### Summary of mean nearest-neighbour distance and density in crystals that contain indium

The table lists mean nearest-neighbour distance and density for 10 crystals that contain indium, calculated with PBE+D3(BJ) in GPAW.

```
crystal         structure  mean nearest-neighbour distance (Å)  density (g/cm³)
Cs2InAuBr6          Fm-3m                                 2.98             5.22
InBi2SbTe6             Pm                                 3.02             7.37
In2CdAg2S5           P3m1                                 2.46             4.68
In4Te2SeS              Cm                                 2.70             5.54
In2AsP              P-4m2                                 2.58             5.19
Ga2In2Se3S             Cm                                 2.48             5.10
InH3O3             P2_1/c                                 1.16             4.11
AlGa2In5Te3Se5         Pm                                 2.62             5.32
In2SbP               P3m1                                 2.62             5.32
In2Se3               P3m1                                 2.58             5.27
```

InBi2SbTe6 shows the largest mean nearest-neighbour distance here (3.02 Å), while InH3O3 shows the smallest (1.16 Å). A larger mean nearest-neighbour distance mostly goes with a higher density.

An exception: Cs2InAuBr6 has the larger mean nearest-neighbour distance (2.98 Å against 2.62 Å for AlGa2In5Te3Se5) but a lower density (5.22 g/cm³ against 5.32 g/cm³). Although Cs2InAuBr6 and InBi2SbTe6 nearly match in mean nearest-neighbour distance (2.98 Å against 3.02 Å), their densities are clearly apart, 5.22 g/cm³ against 7.37 g/cm³.